Net spin moments per atom of crystals of three elements

Using SIESTA with PBE, I obtained net spin moments per atom for 17 crystals of three elements. These are listed in the table. Before these calculations, I had relaxed the crystal structures with PBEsol. I derived the mean atomic mass from each formula. It is not a calculated result.

| crystal | structure | mean atomic mass (u) | net moment per atom (μB) |
|---|---|---|---|
| InFe3Ir4 | Pmmm | 131 | 1.56 |
| Ta5NbFe7 | R3m | 107 | 0.67 |
| Co4Ag5Sn3 | P3m1 | 94 | 0.39 |
| FeNi2Pt | P2/m | 92 | 1.12 |
| MnIrSi | Pnma | 92 | 1.15 |
| NbCoSb | half-Heusler | 91 | 0.55 |
| CrFeTe2 | P-3m1 | 91 | 1.02 |
| Co4Rh3Ru5 | C2 | 87 | 0.36 |
| Fe3CoPd2 | P3m1 | 73 | 1.72 |
| Cs4V2S5 | Cm | 72 | 0.36 |
| CrGaP | P-62m | 51 | 0.25 |
| CaCo2P2 | I4/mmm | 44 | 0.22 |
| Al2CoNi | P4/mmm | 43 | 0.11 |
| Mn3AlN | Pm-3m | 41 | 0.57 |
| Zn3CuO4 | P3m1 | 40 | 0.00 |
| LiCrS2 | C2/m | 31 | 0.00 |
| NaV2O5 | Pmmn | 26 | 0.12 |

For the 5 crystals that contain iron, the net spin moment per atom averages 1.22 μB. For all other crystals in the table it averages 0.34 μB. In most cases I see a higher mean atomic mass go along with a larger net spin moment per atom. This does not hold for Fe3CoPd2 and Co4Ag5Sn3. Although Fe3CoPd2 has the larger net spin moment per atom (1.72 μB against 0.39 μB), its mean atomic mass of 73 u is lower than that of Co4Ag5Sn3, 94 u. I also find the tendency broken by Mn3AlN and Co4Rh3Ru5. The net spin moment per atom of Mn3AlN is larger, 0.57 μB compared with 0.36 μB, but its mean atomic mass of 41 u is lower than the 87 u of Co4Rh3Ru5.